## Calculated minimum direct gap and density for crystals of space group I-4m2 that contain phosphorus

Using VASP 6.6.1 with r2SCAN, we computed the minimum direct gap and density of 7 crystals of space group I-4m2 that contain phosphorus. The table gives the values.

| crystal | minimum direct gap (eV) | density (g/cm³) |
|---|---|---|
| In3SbP2 | 0.297 | 5.1 |
| In5SbP4 | 0.427 | 5.0 |
| AlGa2PN2 | 0.736 | 4.6 |
| In2BP3 | 0.570 | 4.5 |
| Ga2BP3 | 0.935 | 3.9 |
| Al3Ga2In2P7 | 1.902 | 3.6 |
| Al2BP3 | 1.353 | 2.5 |

Of the crystals in the table, Al3Ga2In2P7 had the largest minimum direct gap (1.902 eV) and In3SbP2 the smallest minimum direct gap (0.297 eV). There was a general trend in the table for the density to be lower when the minimum direct gap was larger. AlGa2PN2 and In2BP3 went against the tendency. The minimum direct gap was larger for AlGa2PN2 (0.736 eV) than for In2BP3 (0.570 eV), while the density of AlGa2PN2 (4.6 g/cm³) was higher than that of In2BP3 (4.5 g/cm³).